Here we collect 17 films that contain oxygen and their band gap, ionisation energy and electron affinity. Every value was calculated with HSE06, using the unnamed plane-wave code. The structures used here come from an earlier relaxation with PBE.

| crystal | crystal structure | film | band gap (eV) | ionisation energy (eV) | electron affinity (eV) |
|---|---|---|---|---|---|
| MgWO4(010) | P2/c | 17.3 Å | 4.869 | 8.10 | 3.227 |
| TiO2(010) | Pbca | 9.3 Å | 4.210 | 9.06 | 4.847 |
| MgTiO3(0001) | – | 9 Å, Ti at the surface | 3.625 | 5.16 | 1.531 |
| Al2O3(100) | Pbcn | 3.5 Å | 4.616 | 7.22 | 2.599 |
| MgO(110) | rock salt | 6.0 Å | 3.368 | 5.64 | 2.272 |
| Sr2HfSnO6(100) | I4/m | 5.8 Å | 4.291 | 6.34 | 2.048 |
| NbAlO4(100) | C2/m | 17.5 Å | 4.736 | 8.74 | 4.003 |
| Zr3HfO8(001) | Immm | 6.9 Å | 5.298 | 8.46 | 3.166 |
| CO2(001) | P4_12_12 | 4.2 Å | 7.318 | 10.43 | 3.117 |
| InCuO2(11-20) | R-3m | 8.4 Å | 1.337 | 5.20 | 3.864 |
| AlInO3(11-20) | R3c | 7.8 Å | 3.155 | 7.52 | 4.363 |
| SrTiO3(100) | I4/mcm | 8.3 Å | 3.898 | 7.08 | 3.182 |
| ScInO3(11-20) | R3c | 8.2 Å | 3.307 | 7.49 | 4.186 |
| SiO2(110) | C222_1 | 4.4 Å | 7.236 | 9.62 | 2.383 |
| In2WO6(001) | P4_2/mnm | 14.5 Å | 2.655 | 5.60 | 2.948 |
| MgZn2O3(010) | Imm2 | 9.8 Å | 3.338 | 7.11 | 3.775 |
| PbSbClO2(100) | Cmcm | 5.7 Å | 2.869 | 6.91 | 4.041 |

There is a rough trend that the ionisation energy is higher where the band gap is larger. Sr2HfSnO6(100) and AlInO3(11-20) go the other way. Although the band gap of Sr2HfSnO6(100) (4.291 eV) is larger than that of AlInO3(11-20) (3.155 eV), the ionisation energy of Sr2HfSnO6(100) (6.34 eV) is lower than that of AlInO3(11-20) (7.52 eV). The mean band gap is 2.613 eV for the 4 crystals that contain indium and 4.590 eV for all other crystals in the table. The band gap ranges from 1.337 eV for InCuO2(11-20) up to 7.318 eV for CO2(001).